**Values of mean nearest-neighbour distance, band gap and density in a set of crystals that contain lithium**

Below are PBEsol values of mean nearest-neighbour distance, band gap and density for 18 crystals that contain lithium, all calculated with VASP.

```
crystal             structure  mean nearest-neighbour distance (Å)  band gap (eV)  density (g/cm³)
Na5Li3O4                P-43m                                 2.25            2.7             2.29
Sr4Li4AlSn3              P3m1                                 3.08            0.0             3.84
Li2GaNi3                 R-3m                                 2.50            0.0             5.69
Na3LiC2O6                  Cm                                 1.62            3.9             2.36
LiI                      Cmcm                                 2.80            3.9             3.76
Li2Y              cubic Laves                                 3.07            0.0             2.48
LiMnSnO4               Pmc2_1                                 1.95            0.2             5.20
SrLi2Nb2Se7            I4/mmm                                 2.60            0.0             5.18
LiAlPtSn                F-43m                                 2.75            0.0             9.03
Li2ZnCdAs2              P-4m2                                 2.61            0.2             5.09
LiTaO3       cubic perovskite                                 2.13            2.3             6.44
Ba3LiN               P6_3/mmc                                 2.95            0.0             3.75
LiCuAgTe2                C2/m                                 2.70            0.0             5.67
LiScI2N2               P2_1/c                                 2.11            0.0             3.41
Li2CuSb               Heusler                                 2.71            0.0             5.42
Li2TlSb               Heusler                                 3.01            0.2             6.74
NaLiAg6I8               F-43m                                 2.81            1.7             5.10
Li4CuAsF3              P6/mmm                                 1.99            0.0             3.26
```

- The highest density in the table belongs to LiAlPtSn (9.03 g/cm³), the lowest density to Na5Li3O4 (2.29 g/cm³).
- The values of band gap scatter without a clear dependence on density.
- A mean density of 3.25 g/cm³ holds for the 3 crystals that contain sodium, compared with 5.00 g/cm³ for the remaining ones.

Such calculations leave open whether all of these crystals can be made. Several are so far only on paper.